This table covers density, mean nearest-neighbour distance and band gap for 14 crystals of space group Imm2. The numbers come from calculations. They were run in CP2K with LDA. The atomic mass values are not results of the calculations. They follow from the composition in the formula.

| crystal | mean atomic mass (u) | density (g/cm³) | mean nearest-neighbour distance (Å) | band gap (eV) |
|---|---|---|---|---|
| Al3PN2 | 23.32 | 3.040 | 1.956 | 0.000 |
| Mg4Cd3O7 | 39.03 | 4.856 | 2.011 | 1.096 |
| B5SbAs2P2 | 38.76 | 4.870 | 2.026 | 0.470 |
| ZnCd2S3 | 64.40 | 4.789 | 2.372 | 1.098 |
| Al2GaIn2P5 | 50.82 | 3.882 | 2.380 | 1.392 |
| Si3Ge2Sn | 58.04 | 4.325 | 2.406 | 0.294 |
| Al2GaIn2As5 | 72.79 | 4.985 | 2.470 | 0.546 |
| Ga5Sb3As2 | 86.37 | 5.632 | 2.498 | 0.000 |
| GaIn2As3 | 87.35 | 5.638 | 2.498 | 0.000 |
| SiSn | 73.40 | 4.736 | 2.510 | 0.000 |
| Al3Sb2As | 66.56 | 4.214 | 2.513 | 1.052 |
| Zn2SnSeS2 | 65.43 | 5.822 | 2.538 | 0.000 |
| Al2GaIn2Sb5 | 96.21 | 5.280 | 2.665 | 0.430 |
| Hg5Te4S | 154.54 | 8.051 | 2.686 | 0.000 |

Hg5Te4S has the highest density in the table, at 8.051 g/cm³. Al3PN2 has the lowest, at 3.040 g/cm³. The mean atomic mass and the density tend to rise together. A higher mean atomic mass usually comes with a higher density. Some crystals may not follow. Al3Sb2As and B5SbAs2P2 break this trend. Al3Sb2As has the higher mean atomic mass of the two, 66.56 u against 38.76 u. Yet its density is lower: 4.214 g/cm³ against 4.870 g/cm³. The atoms of Al3Sb2As are heavier than those of B5SbAs2P2. Still, Al3Sb2As is less dense. Its volume per atom is 26.232 Å³. For B5SbAs2P2 it is 13.215 Å³. Density is mean atomic mass divided by volume per atom. So this difference in volume explains the result. One element moves down its group in Al2GaIn2P5 3.882 g/cm³, Al2GaIn2As5 4.985 g/cm³, Al2GaIn2Sb5 5.280 g/cm³. Each step raises the density. LDA usually gives volumes slightly smaller than measured. So its densities come out slightly too high. A calculated result says nothing about synthesis. Some of these crystals have only been predicted.